Below are static permittivity, shear modulus and density for 7 crystals that contain caesium. All numbers come from our own PBEsol calculations in VASP.

| crystal | structure | static relative permittivity | shear modulus (GPa) | density (g/cm³) |
|---|---|---|---|---|
| Cs2BrCl | R-3m | 6 | 6.2 | 3.62 |
| Cs2BrClO6 | Cm | 6 | 9.5 | 4.07 |
| CsNbF6 | R-3 | 6 | 6.8 | 3.86 |
| CsMgF3 | cubic perovskite | 7 | 41.3 | 4.89 |
| Cs3RbH4 | Pm-3m | 11 | 7.8 | 3.41 |
| Cs4ICl3 | Im-3m | 12 | 9.6 | 4.23 |
| Cs2AgAsCl6 | Fm-3m | 13 | 13.0 | 4.03 |

The shear modulus and the density tend to rise together here: a higher shear modulus usually comes with a higher density. Cs3RbH4 and Cs2BrCl do not fit the tendency. With the higher shear modulus (7.8 GPa against 6.2 GPa), Cs3RbH4 still has the lower density (3.41 g/cm³ against 3.62 g/cm³). The density is highest for CsMgF3 (4.89 g/cm³) and lowest for Cs3RbH4 (3.41 g/cm³).